Calculated minimum direct gaps for crystals that contain zinc

Here are 17 crystals that contain zinc with their minimum direct gaps. These values come from HSE06 calculations run in the unnamed code. The crystal structures were relaxed beforehand with r2SCAN, not with the method used for these values. Only the mean atomic mass is not a result of the calculations, since it is just the formula weight divided by the number of atoms.

| crystal | minimum direct gap (eV) | mean atomic mass (u) |
|---|---|---|
| MgZnO2 (C2/m) | 4.3 | 30.4 |
| RbZnF3 (cubic perovskite) | 7.7 | 41.6 |
| ZnBeGe2N4 (I-4) | 3.8 | 34.5 |
| Zn2Cd3Te5 (R3m) | 1.6 | 110.6 |
| Zn3P2 (Ia-3) | 1.1 | 51.6 |
| CdZnS2 (Pmn2_1) | 2.6 | 60.5 |
| ZnCdO2 (P3m1) | 1.0 | 52.4 |
| ZnCdO2 (Pmn2_1) | 1.6 | 52.4 |
| ZnS (R3m) | 3.4 | 48.7 |
| Ca5ZnO6 (Amm2) | 3.9 | 30.1 |
| ZnO (P4_2/mnm) | 2.5 | 40.7 |
| TiZnF6 (R-3) | 6.6 | 28.4 |
| BaZn2As2 (I4/mmm) | 0.8 | 83.6 |
| Zn2CdO3 (Imm2) | 1.7 | 48.5 |
| MgZnO2 (Pmc2_1) | 3.9 | 30.4 |
| ZnS (P6_3mc) | 3.4 | 48.7 |
| ZnGeN2 (P3m1) | 0.6 | 41.5 |

Of all the entries, ZnGeN2 has the smallest minimum direct gap (0.6 eV), while RbZnF3 has the largest (7.7 eV). There is a general tendency for the minimum direct gap to be smaller when the mean atomic mass is higher, but it is a tendency, not a strict rule. For CdZnS2 and ZnGeN2, the mean atomic mass is 60.5 u and 41.5 u, and the minimum direct gap is 2.6 eV and 0.6 eV. Here the crystal with the higher mean atomic mass has the larger minimum direct gap, against the tendency. If you take the 5 entries that contain cadmium, their minimum direct gap averages 1.7 eV. For the others the average is 3.5 eV.